For 11 crystals of space group P4/mmm I computed maximum zone-centre phonon frequency without LO shift and minimum optical phonon frequency at the PET-OMAD-S level in UPET. The table gives the values.

```
crystal    max. phonon at Γ, no LO shift (cm⁻¹)  min. optical phonon at Γ (cm⁻¹)
TiVC2                                    679.01                            278.8
TaWC2                                    614.17                            -96.1
Y2InPdSi4                                301.08                            -63.5
VGa                                      291.16                            187.6
Ti2GaCu                                  249.69                            124.4
MgZnSe2                                  233.75                             24.0
ZnNiAu2                                  200.60                             76.5
KLaSn2Te6                                141.46                            -56.3
K3I2Br                                   133.12                             24.8
LaAu3                                    120.30                            -37.3
Cs3I2Br                                   85.62                             26.3
```

I find the highest maximum zone-centre phonon frequency without LO shift for TiVC2 (679.01 cm⁻¹) and the lowest for Cs3I2Br (85.62 cm⁻¹). Within this set, the maximum zone-centre phonon frequency without LO shift does not follow the minimum optical phonon frequency in any recognizable manner. A negative entry in the table of phonon frequencies marks an imaginary frequency. I take it as a sign that the structure is unstable in the form I computed.